### Results for films that contain cobalt: density of states near the Fermi level and work function

Below are 7 films that contain cobalt. For each, the density of states near the Fermi level and work function were calculated with PBE+rVV10L, using VASP 6.6.1. The structures used here come from an earlier relaxation with PBEsol.

```
crystal         crystal structure                     film  DOS within 0.2 eV of the Fermi level (states/eV per atom)  work function (eV)
Co2P(001)                    Pnma                    9.8 Å                                                       1.24                 4.9
CoNiSi4(101)               P4/mmm                    9.2 Å                                                       0.22                 5.1
HfCoNiSi2(100)              I-4m2                    7.4 Å                                                       0.77                 4.5
CoPd(11-20)               WC type                    9.3 Å                                                       1.23                 4.6
FeCo(100)                    Cmmm                    8.4 Å                                                       1.01                 4.2
Ta2CoRu(110)               P4/mmm                    8.5 Å                                                       0.93                 4.5
CoNi4Si5(001)                   –  14 Å, Co at the surface                                                       0.31                 4.6
```

At the top of the range lies CoNiSi4(101), with a work function of 5.1 eV. At the bottom lies FeCo(100), with 4.2 eV. In this table, the density of states near the Fermi level and the work function show no clear relation.